Overview of mean nearest-neighbour distance, minimum direct gap and ionisation energy in films that contain zinc

The following 12 films that contain zinc were calculated with PBE in VASP. The table gives their mean nearest-neighbour distance, minimum direct gap and ionisation energy.

| crystal | crystal structure | film | mean nearest-neighbour distance (Å) | minimum direct gap (eV) | ionisation energy (eV) |
|---|---|---|---|---|---|
| ZnHg2SeS2(11-20) | P3m1 | 8.3 Å | 2.45 | 1.004 | 5.663 |
| Mg3ZnO4(11-20) | R-3m | 7.6 Å | 2.05 | 1.272 | 4.648 |
| Zn3Te2Se(10-10) | – | 11 Å, Se at the surface | 2.54 | 1.397 | 5.463 |
| MgZn2O3(010) | Imm2 | 19.6 Å | 1.97 | 1.519 | 6.123 |
| Zn4CdTe2S3(11-20) | R3m | 8.3 Å | 2.39 | 1.703 | 5.533 |
| Zn5Te3Se2(11-20) | R3m | 6.4 Å | 2.53 | 1.753 | 5.412 |
| Zn3SeS2(10-10) | – | 10 Å, Se at the surface | 2.35 | 1.770 | 5.518 |
| Zn2Cd3TeSe4(010) | Cm | 4.3 Å | 2.51 | 2.030 | 5.692 |
| Zn2SeS(11-20) | R3m | 5.9 Å | 2.34 | 2.150 | 5.855 |
| MgZnO2(100) | Pmn2_1 | 5.0 Å | 1.92 | 2.243 | 5.674 |
| ZnTe(110) | zinc blende | 4.4 Å | 2.59 | 2.340 | 5.404 |
| Mg3Zn2O5(110) | I4/mmm | 8.6 Å | 2.12 | 2.380 | 5.015 |

The minimum direct gap ranges from 1.004 eV for ZnHg2SeS2(11-20) to 2.380 eV for Mg3Zn2O5(110). Knowing the minimum direct gap of a crystal here says little about its mean nearest-neighbour distance.